For 13 films that contain oxygen, the table gives the mean nearest-neighbour distance and surface energy. These are calculated values, obtained with SevenNet-l3i5 in SevenNet 0.13.0.

<table>
<tr><th>crystal</th><th>crystal structure</th><th>film</th><th>mean nearest-neighbour distance (Å)</th><th>surface energy (J/m²)</th></tr>
<tr><td>NaGdO2(001)</td><td>I4_1/amd</td><td>8.0 Å</td><td>2.2962</td><td>0.62</td></tr>
<tr><td>ZrO2(100)</td><td>P4_2/mnm</td><td>12.3 Å</td><td>2.0576</td><td>1.07</td></tr>
<tr><td>ZnHgO2(110)</td><td>Cmmm</td><td>6.1 Å</td><td>1.9953</td><td>0.20</td></tr>
<tr><td>AlInCdO4(11-20)</td><td>R3m</td><td>8.3 Å</td><td>1.9868</td><td>0.79</td></tr>
<tr><td>YTaO4(100)</td><td>I-4m2</td><td>8.0 Å</td><td>1.9850</td><td>0.60</td></tr>
<tr><td>YAlO3(11-20)</td><td>R-3c</td><td>10.5 Å</td><td>1.9521</td><td>1.21</td></tr>
<tr><td>MgZnO2(10-10)</td><td>R-3m</td><td>5.2 Å</td><td>1.9501</td><td>1.44</td></tr>
<tr><td>TiGeO4(010)</td><td>Cmmm</td><td>13.0 Å</td><td>1.8820</td><td>0.74</td></tr>
<tr><td>TiO2(001)</td><td>C2/m</td><td>6.3 Å</td><td>1.8704</td><td>0.41</td></tr>
<tr><td>Si2CSO(010)</td><td>Cc</td><td>6.2 Å</td><td>1.7923</td><td>-0.05</td></tr>
<tr><td>TaVO5(010)</td><td>P2_1/m</td><td>7.5 Å</td><td>1.7891</td><td>0.54</td></tr>
<tr><td>Ga2Ge2O7(001)</td><td>C2/c</td><td>9.3 Å</td><td>1.7743</td><td>0.84</td></tr>
<tr><td>NbVO5(100)</td><td>Pmn2_1</td><td>3.7 Å</td><td>1.7687</td><td>0.45</td></tr>
</table>

In this table the mean nearest-neighbour distance and the surface energy show no clear relation to each other. Although the mean nearest-neighbour distance of Si2CSO(010) (1.7923 Å) nearly matches that of Ga2Ge2O7(001) (1.7743 Å), the surface energy of Si2CSO(010) is -0.05 J/m², well away from the 0.84 J/m² of Ga2Ge2O7(001).